Computed formation energy, volume per atom and maximum atomic spin moment for a set of crystals that contain strontium

We begin with a table of 12 crystals that contain strontium and their formation energy, volume per atom and maximum atomic spin moment. The values come from calculations with PBE+U, carried out in VASP. The mean atomic mass follows from the formula alone, so it is not among the calculated results.

| crystal | structure | formation energy (eV/atom) | volume per atom (Å³) | mean atomic mass (u) | max. spin moment of an atom (μB) |
|---|---|---|---|---|---|
| SrLa2Fe2O7 | I4mm | -2.88 | 13.20 | 49.09 | 4.2 |
| SrFe2B2O7 | R32 | -2.50 | 15.65 | 27.74 | 4.2 |
| SrFeNiF7 | C2 | -3.02 | 12.93 | 33.51 | 4.4 |
| SrVGe2O7 | Cmcm | -2.46 | 14.38 | 35.98 | 1.1 |
| SrMn2O5 | C2 | -2.19 | 11.76 | 34.69 | 3.3 |
| SrNiCO4 | Ccc2 | -2.12 | 15.06 | 31.76 | 1.8 |
| Sr3Ta2FeO9 | C2 | -3.22 | 13.44 | 54.97 | 3.7 |
| SrCa2Co2O5 | Immm | -2.38 | 13.38 | 36.56 | 2.5 |
| BaSrFeF6 | Aea2 | -3.65 | 17.16 | 43.86 | 3.8 |
| Sr5Mn5O14 | P-3m1 | -2.46 | 13.50 | 39.03 | 3.5 |
| Sr3EuTi4O12 | P4/mmm | -3.55 | 12.26 | 39.91 | 6.7 |
| Sr3TaMnO7 | Aea2 | -3.10 | 14.09 | 50.90 | 3.9 |

Of all the crystals listed, SrNiCO4 has the highest formation energy, at -2.12 eV/atom. The lowest formation energy belongs to BaSrFeF6, at -3.65 eV/atom. The formation energy and the maximum atomic spin moment tend to move in opposite directions: where the formation energy is higher, the maximum atomic spin moment is mostly smaller. SrFeNiF7 and BaSrFeF6 are one example that goes against this tendency. SrFeNiF7 has the higher formation energy (-3.02 eV/atom against -3.65 eV/atom), but its maximum atomic spin moment is larger: 4.4 μB against 3.8 μB. The mean formation energy is -3.05 eV/atom for the 5 crystals that contain iron, and -2.61 eV/atom for those that do not.